The table below lists the minimum direct gap, surface energy and electron affinity of 7 films that contain scandium, all calculated with PBE in GPAW.

| crystal | crystal structure | film | minimum direct gap (eV) | surface energy (J/m²) | electron affinity (eV) |
|---|---|---|---|---|---|
| Y2ScInN4(100) | I-4m2 | 9.6 Å | 1.11 | 0.869 | 2.5 |
| Sc2Si2O7(110) | C2/m | 15.4 Å | 4.04 | 0.802 | 3.2 |
| YScN2(110) | P4/mmm | 4.7 Å | 0.44 | 0.910 | 2.4 |
| Li2ScBiS4(010) | C2/m | 7.6 Å | 2.42 | 0.459 | 3.2 |
| Sc3In2N5(010) | Immm | 6.9 Å | 1.23 | 0.960 | 2.8 |
| ScInS3(10-10) | P6_3/mmc | 10.8 Å | 0.97 | 0.415 | 4.8 |
| ScAsO4(110) | I4_1/amd | 7.2 Å | 3.14 | 0.694 | 4.7 |

Of the crystals in the table, ScInS3(10-10) has the largest electron affinity (4.8 eV) and YScN2(110) has the smallest electron affinity (2.4 eV). In most cases a higher surface energy goes with a smaller electron affinity. Sc3In2N5(010) goes against this. Its surface energy is higher than that of Y2ScInN4(100) (0.960 J/m² against 0.869 J/m²), yet its electron affinity is larger (2.8 eV against 2.5 eV).